Computed transverse speed of sound and volume per atom of selected crystals of space group Cm that contain nitrogen

Listed below are the transverse speed of sound and volume per atom of 15 crystals of space group Cm that contain nitrogen. All values were obtained from PET-OMAD-S calculations in UPET 0.3.1.

<table>
<tr><th>crystal</th><th>transverse speed of sound (km/s)</th><th>volume per atom (Å³)</th></tr>
<tr><td>Sc4AlInN6</td><td>5.1</td><td>10.928</td></tr>
<tr><td>Y2Sc3AlN6</td><td>5.0</td><td>11.972</td></tr>
<tr><td>Y3Sc2Al3N8</td><td>4.6</td><td>11.312</td></tr>
<tr><td>Sc4GaInN6</td><td>4.6</td><td>11.110</td></tr>
<tr><td>Sc5AlN6</td><td>4.5</td><td>12.608</td></tr>
<tr><td>Zr3Nb3CN5</td><td>4.2</td><td>11.178</td></tr>
<tr><td>HfTiCN</td><td>4.2</td><td>10.752</td></tr>
<tr><td>Y3Al3In2N8</td><td>3.9</td><td>11.690</td></tr>
<tr><td>Zr2Hf2CN3</td><td>3.8</td><td>11.798</td></tr>
<tr><td>ZrHf2TiN4</td><td>3.7</td><td>11.001</td></tr>
<tr><td>Al2In4PN5</td><td>3.1</td><td>15.018</td></tr>
<tr><td>AlGa2InAs2N2</td><td>2.9</td><td>17.426</td></tr>
<tr><td>YAl2InN4</td><td>2.9</td><td>13.463</td></tr>
<tr><td>Al2In3SbN4</td><td>2.8</td><td>16.033</td></tr>
<tr><td>Al3In2Sb2N3</td><td>2.5</td><td>18.360</td></tr>
</table>

The transverse speed of sound tends to decrease as the volume per atom increases: crystals whose volume per atom is larger mostly have a lower transverse speed of sound. Although the volume per atom of Y2Sc3AlN6 (11.972 Å³) is larger than that of ZrHf2TiN4 (11.001 Å³), the transverse speed of sound of Y2Sc3AlN6 (5.0 km/s) is higher than that of ZrHf2TiN4 (3.7 km/s).